**Minimum direct gap and effective electron mass for a set of crystals of 5 elements**

For 16 crystals of 5 elements I computed minimum direct gap and effective electron mass at the mBJ level in VASP. The table gives the values. The crystal structures were relaxed beforehand with r2SCAN.

```
crystal,minimum direct gap (eV),electron mass (mₑ)
MgAg2SnTe3S (Cc),0.57,0.250
MgZn2GaInO6 (Pm),2.39,0.383
NaCaHfNbO6 (F-43m),3.61,0.672
GaInH6N2F6 (Cm),7.85,0.700
CdSiGeSnO7 (P1),4.50,0.404
Mg3ZnSi2Ge2N8 (P1),4.48,0.346
RbKInAgCl6 (F-43m),2.46,0.406
MgSiGeSnN4 (Cm),2.49,0.712
Mg2Cd2TeSeS2 (Amm2),2.37,0.265
LuYTaNbO8 (P2),4.49,3.735
KPH2SeO3 (Cm),5.98,0.867
NaSrHfNbO6 (F-43m),3.59,0.679
BaCaZrHfO6 (I-4),5.00,1.320
YTaNbInO8 (P2),4.60,2.277
Mg3CdSi2Ge2N8 (P1),3.88,0.345
AlInCdTe2S2 (C2),2.04,0.265
```

As a rule, the effective electron mass is larger where the minimum direct gap is larger, though not in every case. This does not hold for GaInH6N2F6 and LuYTaNbO8. Although GaInH6N2F6 has the larger minimum direct gap (7.85 eV against 4.49 eV), its effective electron mass of 0.700 mₑ is smaller than that of LuYTaNbO8, 3.735 mₑ. With minimum direct gaps of 4.50 eV and 4.49 eV, CdSiGeSnO7 and LuYTaNbO8 are nearly alike in this respect, but not in effective electron mass, which is 0.404 mₑ and 3.735 mₑ. Of all the crystals, LuYTaNbO8 has the largest effective electron mass, at 3.735 mₑ, and MgAg2SnTe3S has the smallest, at 0.250 mₑ. For the 4 crystals that contain niobium, the effective electron mass averages 1.841 mₑ. For all other crystals in the table it averages 0.522 mₑ. These calculations do not show whether all of these crystals can be made, and some of them exist only on paper.